Here we list 6 elemental crystals together with their maximum atomic spin moment, degree of spin polarisation near the Fermi level, Fermi velocity and mean nearest-neighbour distance. The values are results of r2SCAN calculations that we run in VASP 6.6.1.

\begin{tabular}{lrrrrr}
\hline
crystal & structure & max. spin moment of an atom (μB) & degree of spin polarisation (\%) & mean Fermi velocity (×10⁵ m/s) & mean nearest-neighbour distance (Å) \\
\hline
Fe & bcc & 2.692 & 67.59 & 4.411 & 2.477 \\
Co & bcc & 1.966 & 71.84 & 4.921 & 2.424 \\
Tm & hcp & 1.371 & 76.21 & 0.912 & 3.586 \\
Ir & bcc & 0.781 & 25.79 & 5.721 & 2.686 \\
Rh & bcc & 0.780 & 35.92 & 4.350 & 2.648 \\
Ni & P6\_3/mmc & 0.743 & 75.56 & 2.722 & 2.458 \\
\hline
\end{tabular}

As a rule, where the Fermi velocity is higher, the degree of spin polarisation near the Fermi level is lower. The tendency does not hold for Co and Rh. With 4.921 ×10⁵ m/s against 4.350 ×10⁵ m/s, Co has the higher Fermi velocity, yet its degree of spin polarisation near the Fermi level (71.84 %) is higher than that of Rh (35.92 %).